### Calculated maximum shift of a host atom, outward shift of the neighbours and defect formation energy for point defects in crystals that contain germanium

The table below lists the maximum shift of a host atom, outward shift of the neighbours and defect formation energy of 8 point defects in crystals that contain germanium, all calculated with MACE-MPA-0 in MACE.

\begin{tabular}{lrrrrr}
\hline
crystal & crystal structure & defect & max. shift of a host atom (Å) & mean outward shift of neighbours (Å) & defect formation energy (eV) \\
\hline
SiGe5AsP5 & – & As-on-P antisite (site 3 of 5), sheet, cell of 36 atoms & 0.07 & 0.01 & -0.02 \\
SiGe & P6\_3/mmc & Ge-on-Si antisite, cell of 32 atoms & 0.05 & 0.04 & 0.01 \\
GeSn2Te2Se & P3m1 & Sn vacancy (next to 6 Te), cell of 23 atoms & 0.38 & -0.02 & 0.62 \\
Si5Ge5Sn2 & P3m1 & Ge vacancy (site 1 of 5), cell of 35 atoms & 0.44 & -0.24 & 2.51 \\
Hf2GeSnO8 & Pmmm & O vacancy (site 1 of 6), cell of 23 atoms & 0.78 & -0.14 & 4.10 \\
SiGe4SnN8 & I-4 & N vacancy (next to 2 Ge and 1 Si), cell of 27 atoms & 0.30 & 0.08 & 2.08 \\
Si2Ge5 & C2/m & Ge-on-Si antisite (next to 4 Ge), cell of 28 atoms & 0.06 & 0.05 & 0.00 \\
ZrHfGe2O8 & I-4 & Zr-on-Ge antisite (site 2 of 2), cell of 24 atoms & 0.21 & 0.20 & -4.34 \\
\hline
\end{tabular}

On the whole, defect formation energy goes up with maximum shift of a host atom: where the maximum shift of a host atom is larger, the defect formation energy tends to be higher too. The Zr-on-Ge antisite in ZrHfGe2O8 and the Ge-on-Si antisite in SiGe go against this. The Zr-on-Ge antisite in ZrHfGe2O8 has the larger maximum shift of a host atom of the two (0.21 Å against 0.05 Å), yet its defect formation energy is lower: -4.34 eV against 0.01 eV. Averaged over the 4 crystals that contain tin, the defect formation energy is 2.33 eV. For the rest it is -1.09 eV.

Defect energies are given for neutral defects, with atoms exchanged with the pure elements.